Mean nearest-neighbour distance and band gap for a set of crystals of space group R3m that contain copper

For 10 crystals of space group R3m that contain copper, the table gives mean nearest-neighbour distance and band gap as calculated with HSE06 in the unnamed plane-wave code.

```
crystal      mean nearest-neighbour distance (Å)  band gap (eV)
CuCSN                                      1.476            3.5
Cu4SeC4S3N4                                1.486            3.4
Cu4Se3C4SN4                                1.506            3.2
CuSeCN                                     1.515            3.1
CuGePS                                     2.226            0.7
Cu3AsSe3S                                  2.325            0.0
CuGeAsSe                                   2.368            0.0
CuGeAsTe                                   2.455            0.0
BaNiCu2                                    2.592            0.0
In2CuAu2Sb                                 2.722            0.0
```

The mean nearest-neighbour distance mostly falls as the band gap rises: a larger band gap tends to mean a smaller mean nearest-neighbour distance.